**Titanium interstitials, maximum shift of a host atom and defect formation energy**

Table of maximum shift of a host atom and defect formation energy for 13 titanium interstitials. The calculations were done in VASP with PBE.

```
crystal    crystal structure                                                                      defect  max. shift of a host atom (Å)  defect formation energy (eV)
TiSi                    Pnma                                           Ti interstitial, cell of 33 atoms                           2.23                          5.22
BaTiO3              P6_3/mmc                                           Ti interstitial, cell of 31 atoms                           0.60                          3.47
BaTiS3                  Amm2                                           Ti interstitial, cell of 31 atoms                           0.97                         -0.34
PbTiO3                  P4mm                                           Ti interstitial, cell of 31 atoms                           0.93                          0.82
TiWN                    P31m                                           Ti interstitial, cell of 28 atoms                           0.59                          6.60
Ti2SnC              P6_3/mmc                                           Ti interstitial, cell of 33 atoms                           0.34                          5.74
TiTaSi2                 R-3m                                           Ti interstitial, cell of 29 atoms                           1.10                          0.51
Ti2C                   Fd-3m                                           Ti interstitial, cell of 25 atoms                           1.55                          5.93
TiSiO4                 I-4m2  Ti interstitial, −1.5% biaxial strain in the (001) plane, cell of 25 atoms                           0.54                          2.98
TiTaPb2O6             P4/mmm                                           Ti interstitial, cell of 31 atoms                           0.69                          2.39
TiSn3S8                 R-3m                                           Ti interstitial, cell of 25 atoms                           0.56                         -2.38
Hf3TiO8                I-42m                                           Ti interstitial, cell of 25 atoms                           0.23                          1.93
TiAs                P6_3/mmc                                           Ti interstitial, cell of 33 atoms                           0.22                          1.90
```

The defect formation energy of the Ti interstitial in TiWN is highest in the table at 6.60 eV, while that of the Ti interstitial in TiSn3S8 is lowest at -2.38 eV. Sorting by maximum shift of a host atom leaves the defect formation energy column without any clear trend.

We treat the defects as neutral and give their energies for exchange of atoms with the pure elements.